Here are 8 crystals of three elements. The columns show density of states near the Fermi level and mean nearest-neighbour distance. These are calculated values. The method is LAK, and the program is VASP 6.6.1.

\begin{tabular}{lrrr}
\hline
crystal & structure & DOS within 0.2 eV of the Fermi level (states/eV per atom) & mean nearest-neighbour distance (Å) \\
\hline
ZrHfC2 & P4/mmm & 0.101 & 2.351 \\
RbHgBr3 & cubic perovskite & 0.143 & 3.058 \\
V6SiGe & Pm-3 & 1.277 & 2.438 \\
ZrTi4N5 & R-3m & 0.420 & 2.160 \\
Ti2Pb2O5 & P4/mmm & 0.268 & 2.156 \\
Ti4CN3 & Pm-3m & 0.376 & 2.147 \\
Y6Al2C & Fm-3m & 0.731 & 2.639 \\
MoSiGe & F222 & 0.245 & 2.596 \\
\hline
\end{tabular}

The density of states near the Fermi level and the mean nearest-neighbour distance show no clear relation in this table. The top value of the density of states near the Fermi level belongs to V6SiGe: 1.277 states/eV per atom. The bottom value belongs to ZrHfC2: 0.101 states/eV per atom.